# Crystals of space group Fm-3m compared by density, formation energy and volume per atom

Below are the density, formation energy and volume per atom of 10 crystals of space group Fm-3m. Each value comes from a PBE+D3(BJ) calculation carried out in CP2K 2026.2.

```
crystal	density (g/cm³)	formation energy (eV/atom)	volume per atom (Å³)
Tl3Ag	11.369	0.1572	26.327
TlAg3	11.585	0.1160	18.919
In3Bi	8.105	0.0169	28.347
Li3Ag	3.470	-0.1559	15.398
BaSrPb6	9.380	-0.4011	32.488
Li3Bi	5.326	-0.5891	17.912
Cs2CdHgBr6	5.038	-1.3746	34.883
Cs3TlCl6	3.435	-1.6075	39.435
Cs3BiCl6	3.261	-1.7393	41.772
Cs3GaCl6	3.216	-1.7862	35.166
```

At 0.1572 eV/atom, the formation energy of Tl3Ag is the highest in the table. At the other end stands Cs3GaCl6, whose formation energy of −1.7862 eV/atom is the lowest. Crystals with a higher density tend to have a higher formation energy as well.

Li3Bi and Li3Ag provide a counterexample. The density of Li3Bi is higher (5.326 g/cm³ against 3.470 g/cm³), but the formation energy of Li3Bi is lower (−0.5891 eV/atom against −0.1559 eV/atom). The mean formation energy is −1.6269 eV/atom for the 4 crystals that contain caesium and −0.1427 eV/atom for those that do not.